# Survey of density of states near the Fermi level, Fermi velocity and density across crystals of space group P3m1

Listed below are the density of states near the Fermi level, Fermi velocity and density of 7 crystals of space group P3m1, as obtained from calculations at the r2SCAN level with GPAW.

```
crystal   DOS within 0.2 eV of the Fermi level (states/eV per atom)  mean Fermi velocity (×10⁵ m/s)  density (g/cm³)
NbWMo                                                           0.5                           8.002            12.56
TiTaN2                                                          0.7                           2.803             8.51
AuPdSnSb                                                        0.4                           8.940            10.34
InSn                                                            0.5                          10.202             7.26
NbCrGe                                                          0.6                           3.797             7.65
AuPdSnBi                                                        0.4                           9.498            11.41
MgSiSb2                                                         0.3                           3.317             4.01
```

No consistent tendency in the density can be read from the Fermi velocity for this set of crystals. Among the crystals in the table, NbWMo has the highest density, at 12.56 g/cm³, and MgSiSb2 has the lowest density, at 4.01 g/cm³.